For 13 crystals of space group P-43m that contain arsenic, the minimum direct gaps were computed at the G0W0@PBE level with VASP. The values are given in the table. Prior to these calculations, the structures were relaxed with PBE. Unlike the other columns, the mean atomic mass was derived from the formula rather than calculated.

| crystal | mean atomic mass (u) | minimum direct gap (eV) |
|---|---|---|
| Al4AsP3 | 34.47 | 1.942 |
| Al4As3P | 45.46 | 1.912 |
| GaAl3As4 | 56.29 | 1.882 |
| Al3InAs4 | 61.93 | 1.870 |
| Ga4AsP3 | 55.84 | 1.832 |
| Al3BAs4 | 48.93 | 1.685 |
| Al4Sb3As | 68.52 | 1.463 |
| Ga4As3P | 66.83 | 1.215 |
| Ga3AlAs4 | 66.98 | 1.195 |
| Ga3BAs4 | 64.96 | 1.176 |
| Si3As4 | 54.85 | 0.848 |
| Sn3As4 | 93.69 | 0.826 |
| In4AsP3 | 78.39 | 0.576 |

Across the table, the mean atomic mass mostly decreased where the minimum direct gap increased. Against this tendency, the minimum direct gap of Al4Sb3As (1.463 eV) exceeded that of Si3As4 (0.848 eV), while the mean atomic mass of Al4Sb3As, at 68.52 u, was higher than that of Si3As4, at 54.85 u. The extremes of the minimum direct gap were 1.942 eV for Al4AsP3 and 0.576 eV for In4AsP3.